**Crystals of three elements, with computed density and mean nearest-neighbour distance**

For 12 crystals of three elements, the density and mean nearest-neighbour distance were calculated with PBE, using VASP 6.6.1, and the results are collected in the following table. The column of mean atomic masses was derived from the formulas, not from the calculations.

| crystal | structure | density (g/cm³) | mean nearest-neighbour distance (Å) | mean atomic mass (u) |
|---|---|---|---|---|
| Cs5Sr2As3 | I4/mmm | 4.075 | 3.587 | 106.46 |
| Zn8SeS7 | P3m1 | 4.163 | 2.364 | 51.65 |
| Y3Sc4N7 | C2/m | 5.000 | 2.298 | 38.90 |
| SmH3O3 | P6_3/m | 5.041 | 1.192 | 28.77 |
| ScZn3C2 | P6/mmm | 5.862 | 2.336 | 44.19 |
| BaSnO2 | P4mm | 6.142 | 2.355 | 72.01 |
| AgNbO3 | P4/mbm | 6.647 | 2.113 | 49.75 |
| HfTi3C4 | C2/m | 7.106 | 2.176 | 46.27 |
| Rb4Au7Sn2 | R-3m | 7.878 | 2.974 | 150.62 |
| WMoO4 | P2_1/c | 8.465 | 1.981 | 57.30 |
| FeCo2Ni | C2/m | 8.693 | 2.488 | 58.10 |
| GaTl6Sb | P-6m2 | 9.652 | 3.326 | 177.22 |

The largest mean nearest-neighbour distance in the table is found for Cs5Sr2As3, at 3.587 Å, and the smallest mean nearest-neighbour distance for SmH3O3, at 1.192 Å. On the whole, a higher mean atomic mass is accompanied by a larger mean nearest-neighbour distance, though some exceptions occur. An exception to this is found in WMoO4 and ScZn3C2. The mean atomic mass of WMoO4 is higher (57.30 u against 44.19 u), yet its mean nearest-neighbour distance is smaller, at 1.981 Å compared with 2.336 Å. Likewise, the tendency is not followed by AgNbO3 and Y3Sc4N7. For AgNbO3, a mean atomic mass of 49.75 u is found, against 38.90 u for Y3Sc4N7, while the mean nearest-neighbour distance of AgNbO3 (2.113 Å) is smaller than that of Y3Sc4N7 (2.298 Å).